Crystals that contain mercury and their calculated effective hole mass and effective electron mass

The table below lists the effective hole mass and effective electron mass of 10 crystals that contain mercury, all calculated with PBE in Quantum ESPRESSO.

| crystal | structure | hole mass (mₑ) | electron mass (mₑ) |
|---|---|---|---|
| NaCu2AuHg2I8 | F222 | 0.49 | 0.18 |
| GaInHgTe4 | I-4 | 0.16 | 0.08 |
| Cd4HgS5 | R3m | 0.21 | 0.07 |
| Zn6CdHgSe8 | Cm | 0.19 | 0.06 |
| MgZn2Hg3S6 | P3m1 | 0.19 | 0.07 |
| BaHgPbSe3 | P-6 | 0.88 | 0.68 |
| Ba2ZnHgO4 | P2 | 4.91 | 0.76 |
| Cd3HgS4 | P3m1 | 0.21 | 0.07 |
| Cd4HgS5 | I-4m2 | 0.22 | 0.08 |
| Mg3HgS4 | P3m1 | 0.47 | 0.20 |

The effective electron mass and the effective hole mass tend to rise together: where the effective electron mass is larger, the effective hole mass is mostly larger too. The tendency does not hold for every pair. GaInHgTe4 has the larger effective electron mass (0.08 mₑ against 0.07 mₑ for Cd4HgS5 (R3m)), yet its effective hole mass of 0.16 mₑ is smaller than that of Cd4HgS5 (R3m), at 0.21 mₑ.